Calculated density of states near the Fermi level and mean nearest-neighbour distance of films with (0001) faces

We calculated the density of states near the Fermi level and mean nearest-neighbour distance of 14 films with (0001) faces. The method was PBEsol. The calculations ran in GPAW 26.7.0.

```
crystal         crystal structure                     film  DOS within 0.2 eV of the Fermi level (states/eV per atom)  mean nearest-neighbour distance (Å)
Bi(0001)                        –   8 Å, Bi at the surface                                                      0.119                               3.0659
Cd(0001)                      hcp                   15.9 Å                                                      0.223                               2.9938
Ti3Al2(0001)                    –  12 Å, Al at the surface                                                      0.727                               2.8266
Ti(0001)                      hcp                   13.8 Å                                                      1.468                               2.7522
Li5Sn2(0001)                 R-3m                    6.6 Å                                                      0.432                               2.7074
Li3Al2(0001)                 R-3m                   14.0 Å                                                      0.436                               2.6892
CuAu2(0001)                 P-3m1                    6.6 Å                                                      0.314                               2.6601
Cu2Sn2Sb(0001)                  –  13 Å, Sb at the surface                                                      0.431                               2.6578
In3Ni2(0001)                P-3m1                   10.5 Å                                                      0.451                               2.6175
Cu3Sn(0001)                     –   8 Å, Sn at the surface                                                      0.283                               2.6074
TaSi2(0001)                P6_422                   10.9 Å                                                      0.711                               2.5787
Ga3Pt2(0001)                    –  10 Å, Ga at the surface                                                      0.189                               2.5679
Co2Pd(0001)                     –  12 Å, Pd at the surface                                                      0.883                               2.4284
HfCu2P2(0001)               P-3m1                   18.3 Å                                                      0.150                               2.3303
```

No crystal in the table has a density of states near the Fermi level above that of Ti(0001), which is 1.468 states/eV per atom. No crystal has one below that of Bi(0001), which is 0.119 states/eV per atom. Compare the mean nearest-neighbour distance with the density of states near the Fermi level. No clear pattern appears.